### Table of change in volume per atom and density of states near the Fermi level for point defects in crystals that contain zirconium

Calculations with PBEsol in VASP gave the change in volume per atom and density of states near the Fermi level of 10 point defects in crystals that contain zirconium, which are collected in the table below.

| crystal | crystal structure | defect | change in volume (%) | DOS within 0.4 eV of the Fermi level (states/eV per atom) |
|---|---|---|---|---|
| ZrN | NiAs type | 5.56% P | 2.843 | 0.270 |
| ZrHfN2 | C2/m | 25% C | 2.096 | 0.276 |
| ZrHf5N6 | P2/m | As-doped, cell of 24 atoms | 5.623 | 0.296 |
| Zr2HfCN2 | P3m1 | 25% P | 3.478 | 0.302 |
| ZrHf2TiN4 | Pmmm | C-doped, cell of 32 atoms | 0.494 | 0.329 |
| Zr2TiN3 | P-3m1 | Nb-doped, cell of 24 atoms | 0.795 | 0.340 |
| ZrTiMoSi6 | P2 | Na-doped, cell of 36 atoms | −0.035 | 0.343 |
| ZrTiN2 | C2/m | 16.7% Hf | −0.361 | 0.393 |
| Zr3Hf3Al2N2 | Amm2 | 25% Ga | −0.498 | 0.540 |
| MgZrGaRu | F-43m | Sc-doped, cell of 32 atoms | −0.154 | 0.585 |

The change in volume per atom ranged from −0.498 % for Zr3Hf3Al2N2 with 25% Ga to 5.623 % for As-doped ZrHf5N6. On the whole, where the change in volume per atom was larger, the density of states near the Fermi level was lower.

One exception was As-doped ZrHf5N6, whose change in volume per atom of 5.623 % was larger than the 2.843 % of ZrN with 5.56% P, while its density of states near the Fermi level, 0.296 states/eV per atom, was higher than that of ZrN with 5.56% P, 0.270 states/eV per atom. The 4 crystals that contain titanium had a mean change in volume per atom of 0.223 %, compared with 2.231 % for the others.